The maximum zone-centre phonon frequency without LO shift, minimum optical phonon frequency and mean nearest-neighbour distance of 6 crystals of space group Amm2 were calculated with PET-MAD-S 1.6 in UPET, and the results are collected in the following table.

```
crystal  max. phonon at Γ, no LO shift (cm⁻¹)  min. optical phonon at Γ (cm⁻¹)  mean nearest-neighbour distance (Å)
HfNbSi4                                449.96                           115.36                                2.530
SiGe7                                  378.10                            60.92                                2.432
KNa2S3                                 489.23                            57.52                                2.541
RbNa2S3                                494.77                            23.12                                2.561
CsNa2S3                                487.02                           −43.48                                2.580
Y5GaN6                                 665.83                          −242.19                                2.212
```

- Maximum zone-centre phonon frequency without LO shift and minimum optical phonon frequency are negatively correlated in this set: crystals whose maximum zone-centre phonon frequency without LO shift is higher mostly have a lower minimum optical phonon frequency.
- This does not apply to every pair. HfNbSi4 has a higher maximum zone-centre phonon frequency without LO shift than SiGe7 (449.96 cm⁻¹ and 378.10 cm⁻¹) and nevertheless a higher minimum optical phonon frequency (115.36 cm⁻¹ and 60.92 cm⁻¹).
- With 665.83 cm⁻¹, Y5GaN6 has the highest maximum zone-centre phonon frequency without LO shift of all entries, whereas the maximum zone-centre phonon frequency without LO shift of SiGe7, 378.10 cm⁻¹, is the lowest.
- Down the group, the maximum zone-centre phonon frequency without LO shift does not change monotonically: KNa2S3 489.23 cm⁻¹, RbNa2S3 494.77 cm⁻¹, CsNa2S3 487.02 cm⁻¹.

By the convention used in the table, an imaginary phonon frequency appears as a negative number. A structure with such a frequency is not stable in the form considered.